# Results for films with (11-20) faces that contain phosphorus: ionisation energy, electron affinity and band gap

We computed the ionisation energy, electron affinity and band gap of 10 films with (11-20) faces that contain phosphorus at the revTPSS level in VASP 6.6.1, and the table gathers the values. Structural relaxation was carried out separately, with PBEsol, ahead of these calculations.

```
crystal           crystal structure    film  ionisation energy (eV)  electron affinity (eV)  band gap (eV)
AlBP2(11-20)                    R3m   8.8 Å                     5.1                   4.627            0.5
Cd2PI(11-20)                   P3m1   4.3 Å                     5.7                   3.192            2.5
AsP(11-20)                      R3m   9.1 Å                     5.0                   4.752            0.2
In2AsP(11-20)                  P3m1   8.4 Å                     5.3                   3.780            1.5
In3AsP2(11-20)                 P3m1   8.4 Å                     5.1                   3.842            1.3
Ga5As2P3(11-20)                 R3m   7.8 Å                     5.2                   4.114            1.1
Na4HgP2(11-20)                 R-3m   9.9 Å                     3.5                   2.489            1.0
Ga5As4P(11-20)                  R3m   6.0 Å                     5.1                   4.890            0.2
Al2AsP(11-20)                   R3m  17.7 Å                     5.5                   4.543            1.0
Al2InAsP2(11-20)               P3m1   8.0 Å                     5.4                   4.178            1.2
```

On the whole, the electron affinity falls as the band gap rises. One exception is given by In3AsP2(11-20) and Na4HgP2(11-20): the band gap is larger for In3AsP2(11-20) (1.3 eV) than for Na4HgP2(11-20) (1.0 eV), while the electron affinity is larger for In3AsP2(11-20) (3.842 eV) than for Na4HgP2(11-20) (2.489 eV).